Here are 8 phosphorus-doped crystals, each with its maximum gap near the Fermi level and distance to the site's neighbours as calculated by r2SCAN. The calculations were run in the unnamed plane-wave code.

| crystal | crystal structure | defect | max. gap near the Fermi level (eV) | mean distance to neighbours (Å) |
|---|---|---|---|---|
| GeO2 | P3_121 | P-doped, cell of 27 atoms | 4.00 | 1.5448 |
| Mg6Se5S | C2/m | P-doped, cell of 48 atoms | 2.31 | 2.6393 |
| SiC | R3m | P-doped, cell of 40 atoms | 2.11 | 1.8355 |
| WMoSe2S2 | – | P-doped, sheet, cell of 36 atoms | 1.51 | 2.4299 |
| MoS2 | – | P-doped, sheet, cell of 36 atoms | 1.47 | 2.4034 |
| SnO2 | I4_1/amd | P-doped, cell of 30 atoms | 1.25 | 2.4333 |
| LiScS2 | R-3m | P-doped, cell of 52 atoms | 1.13 | 2.6661 |
| Pb2TeSe | P-1 | P-doped, cell of 32 atoms | 0.81 | 2.9539 |

Of all the crystals in the table, P-doped GeO2 has the largest maximum gap near the Fermi level, at 4.00 eV, and P-doped Pb2TeSe has the smallest, at 0.81 eV. On the whole, the distance to the site's neighbours and the maximum gap near the Fermi level move in opposite directions: where the distance to the site's neighbours is larger, the maximum gap near the Fermi level is usually smaller. Compare P-doped Mg6Se5S and P-doped MoS2: the distance to the site's neighbours is larger for P-doped Mg6Se5S (2.6393 Å, against 2.4034 Å), while the maximum gap near the Fermi level is larger (2.31 eV, against 1.47 eV).